### The Poisson's ratio, longitudinal speed of sound, volume per atom and shear modulus of crystals of three elements from calculation

Calculations with PET-OMat-S in UPET gave the Poisson's ratio, longitudinal speed of sound, volume per atom and shear modulus for 8 crystals of three elements, which are tabulated below.

| crystal | Poisson's ratio | longitudinal speed of sound (km/s) | volume per atom (Å³) | shear modulus (GPa) |
|---|---|---|---|---|
| MoSn3O8 (Immm) | 0.3307 | 6.57 | 12.438 | 70.5 |
| Al2CoRh (C2/m) | 0.3180 | 5.93 | 13.355 | 62.9 |
| FeCo2Ni2 (I4/mmm) | 0.3347 | 5.49 | 11.006 | 65.8 |
| Mn2Fe3Ni3 (Pmm2) | 0.1724 | 5.03 | 11.073 | 85.2 |
| Zn5HgS6 (Pm) | 0.3013 | 4.72 | 21.211 | 29.8 |
| Pd4Pt2Ge3 (Amm2) | 0.3966 | 4.12 | 15.669 | 35.5 |
| InCuAu2 (Pmmm) | 0.4117 | 3.09 | 17.475 | 19.5 |
| BaSrSn (half-Heusler) | 0.2792 | 3.01 | 46.768 | 11.3 |

The shear modulus ranged from 11.3 GPa for BaSrSn to 85.2 GPa for Mn2Fe3Ni3. Crystals with a higher shear modulus mostly showed a smaller volume per atom. The tendency did not hold for MoSn3O8 compared with FeCo2Ni2: with a higher shear modulus (70.5 GPa against 65.8 GPa), MoSn3O8 had a larger volume per atom, 12.438 Å³ against 11.006 Å³.